### Maximum atomic spin moment, lattice parameter b and volume per atom of crystals of space group P2_12_12_1 that contain oxygen

This section reports the maximum atomic spin moment, lattice parameter b and volume per atom of 13 crystals of space group P2_12_12_1 that contain oxygen. The values were computed at the PBE+U level using VASP. The column of mean atomic masses is derived from the formula, not from the calculations.

| crystal | mean atomic mass (u) | max. spin moment of an atom (μB) | b (Å) | volume per atom (Å³) |
|---|---|---|---|---|
| Cs2RbMnO3 | 65 | 3.7 | 8.822 | 26.83 |
| CsSrVO4 | 48 | 0.0 | 8.125 | 18.97 |
| RbSrVO4 | 41 | 0.0 | 7.709 | 16.78 |
| KFeAsO4 | 33 | 3.7 | 8.583 | 16.72 |
| CaVTlO4 | 51 | 0.0 | 7.718 | 16.35 |
| KSrVO4 | 35 | 0.0 | 7.567 | 16.20 |
| KNaMn2O3 | 31 | 4.5 | 6.602 | 15.42 |
| MnCoAg2O3 | 54 | 4.5 | 6.544 | 15.18 |
| NaNiGeO4 | 31 | 2.1 | 7.448 | 15.04 |
| EuMnSiO4 | 43 | 6.7 | 6.445 | 14.16 |
| Na2MnCoO3 | 30 | 4.5 | 6.357 | 13.69 |
| NaLiMn2O3 | 27 | 4.5 | 6.372 | 12.74 |
| LiFeNO4 | 20 | 3.7 | 5.938 | 9.66 |

In general, the volume per atom rises with the lattice parameter b, though not in every case. The tendency does not hold for KFeAsO4 and CsSrVO4: KFeAsO4 has the larger lattice parameter b, 8.583 Å against 8.125 Å, but a smaller volume per atom, 16.72 Å³ against 18.97 Å³.